# Table: volume per atom and density of crystals that contain mercury

This table covers 14 crystals that contain mercury. It shows volume per atom and density. These were computed with r2SCAN, using the unnamed plane-wave code. The mean atomic mass is not a calculated result. It follows from the formula.

| crystal | structure | volume per atom (Å³) | mean atomic mass (u) | density (g/cm³) |
|---|---|---|---|---|
| AlCu5Hg2 | Fmmm | 14.13 | 93 | 11.0 |
| CuHgPb2O4 | P4/mmm | 16.48 | 93 | 9.4 |
| HgS | rock salt | 21.02 | 116 | 9.2 |
| Mg4Hg3O7 | R-3m | 11.38 | 58 | 8.5 |
| HgPb2F6 | I4/mmm | 16.07 | 81 | 8.4 |
| Hg3TeSeS | Imm2 | 30.22 | 140 | 7.7 |
| ZnHg3Te4 | P-43m | 33.63 | 147 | 7.3 |
| CdHg3Te4 | P-43m | 35.46 | 153 | 7.2 |
| ZnHg2SeS2 | P3m1 | 24.85 | 102 | 6.8 |
| CdHgAsBr | R3m | 31.74 | 117 | 6.1 |
| Ga2HgSe2 | R-3m | 27.67 | 100 | 6.0 |
| ZnHgSnTe3 | Imm2 | 36.06 | 128 | 5.9 |
| Na2ZnHgAs2 | P-4m2 | 22.07 | 77 | 5.8 |
| Al2HgS4 | P-42m | 22.66 | 55 | 4.0 |

The largest volume per atom in the table belongs to ZnHgSnTe3. The smallest belongs to Mg4Hg3O7. There is a tendency here. A higher mean atomic mass mostly means a larger volume per atom. AlCu5Hg2 and Al2HgS4 are one exception. The mean atomic mass of AlCu5Hg2 is higher (93 u against 55 u). But its volume per atom is smaller (14.13 Å³ against 22.66 Å³). HgS and CdHgAsBr have nearly the same mean atomic mass: 116 u and 117 u. Their volume per atom differs clearly: 21.02 Å³ against 31.74 Å³. The mean volume per atom is 33.84 Å³ for the 4 crystals that contain tellurium, and 20.81 Å³ for the others.